## Computed values: maximum zone-centre phonon frequency without LO shift, elastic constant C44, bulk modulus and mean nearest-neighbour distance of crystals of three elements

This table holds calculated maximum zone-centre phonon frequency without LO shift, elastic constant C44, bulk modulus and mean nearest-neighbour distance for 17 crystals of three elements. The method was EAM, run in LAMMPS.

<table>
<tr><th>crystal</th><th>max. phonon at Γ, no LO shift (cm⁻¹)</th><th>C44 (GPa)</th><th>bulk modulus (GPa)</th><th>mean nearest-neighbour distance (Å)</th></tr>
<tr><td>Fe2Co2Ni (I4mm)</td><td>284</td><td>121</td><td>165</td><td>2.449</td></tr>
<tr><td>Fe4Co3Pd (Im-3m)</td><td>322</td><td>119</td><td>185</td><td>2.486</td></tr>
<tr><td>FePd4Pt3 (I4/mmm)</td><td>231</td><td>96</td><td>255</td><td>2.712</td></tr>
<tr><td>TaFe8W3 (P3m1)</td><td>443</td><td>87</td><td>246</td><td>2.501</td></tr>
<tr><td>AlCuPt2 (I-4m2)</td><td>283</td><td>83</td><td>209</td><td>2.697</td></tr>
<tr><td>Cu2AgPt (I4/mmm)</td><td>238</td><td>78</td><td>142</td><td>2.637</td></tr>
<tr><td>Co3AgW2 (R-3m)</td><td>403</td><td>70</td><td>223</td><td>2.584</td></tr>
<tr><td>TiPtMo2 (P4_2/mmc)</td><td>464</td><td>62</td><td>210</td><td>2.599</td></tr>
<tr><td>AlAuPd6 (P4/mmm)</td><td>269</td><td>60</td><td>166</td><td>2.780</td></tr>
<tr><td>Co5Ni2Pt3 (P3m1)</td><td>311</td><td>60</td><td>189</td><td>2.519</td></tr>
<tr><td>Co2Ni2Pt (R-3m)</td><td>301</td><td>58</td><td>176</td><td>2.504</td></tr>
<tr><td>Al3CoNi (R3m)</td><td>356</td><td>54</td><td>124</td><td>2.490</td></tr>
<tr><td>CoNi2Pd (R3m)</td><td>295</td><td>54</td><td>161</td><td>2.513</td></tr>
<tr><td>CoNi2Cu (P3m1)</td><td>302</td><td>52</td><td>149</td><td>2.502</td></tr>
<tr><td>FeCo2Ni (R-3m)</td><td>308</td><td>49</td><td>164</td><td>2.505</td></tr>
<tr><td>Al2CuAg (R3m)</td><td>287</td><td>32</td><td>110</td><td>2.738</td></tr>
<tr><td>AlCoCu2 (R3m)</td><td>290</td><td>24</td><td>88</td><td>2.563</td></tr>
</table>

The elastic constant C44 tends to follow the bulk modulus. It is mostly higher where the bulk modulus is higher. Check Co3AgW2 and Fe2Co2Ni for yourself. Co3AgW2 has the higher bulk modulus (223 GPa, against 165 GPa for Fe2Co2Ni), yet its elastic constant C44 (70 GPa) is lower than that of Fe2Co2Ni (121 GPa).